**Results for crystals that contain silicon: band gap, effective electron mass and volume per atom**

Collected below are the band gap, effective electron mass and volume per atom of 13 crystals that contain silicon, obtained from MS2 calculations carried out with VASP.

```
crystal	band gap (eV)	electron mass (mₑ)	volume per atom (Å³)
SiO2 (P6_3/mmc)	5.84	0.6	16.870
SiSn5N8 (Pm)	0.70	0.2	15.143
Si3Sn3N8 (Pm)	1.60	0.3	13.116
Si2GeO6 (C2)	4.99	0.5	13.013
Zr3Si5C8 (P-4)	0.61	0.5	12.360
YScSi2O7 (C2)	5.20	1.8	12.206
Hf3Si3N8 (R3)	2.98	1.0	11.472
Zr2HfSiO8 (C2/m)	2.79	0.7	11.344
ScAlSi2O7 (C2)	5.09	1.4	10.461
ZnSiN2 (R3m)	0.89	0.2	10.400
Si3N4 (P6_3/m)	4.82	0.5	10.383
SiC (zinc blende)	1.67	0.3	10.304
SiGe2SnO8 (C2/m)	2.19	0.3	9.663
```

The table shows a general tendency for the effective electron mass to rise with the band gap, even if individual crystals depart from it. A comparison of Si3Sn3N8 with Zr3Si5C8 runs the other way. With 1.60 eV against 0.61 eV, the band gap of Si3Sn3N8 is larger, while its effective electron mass, 0.3 mₑ against 0.5 mₑ, is smaller. Within this set, SiO2 shows the largest band gap and Zr3Si5C8 the smallest.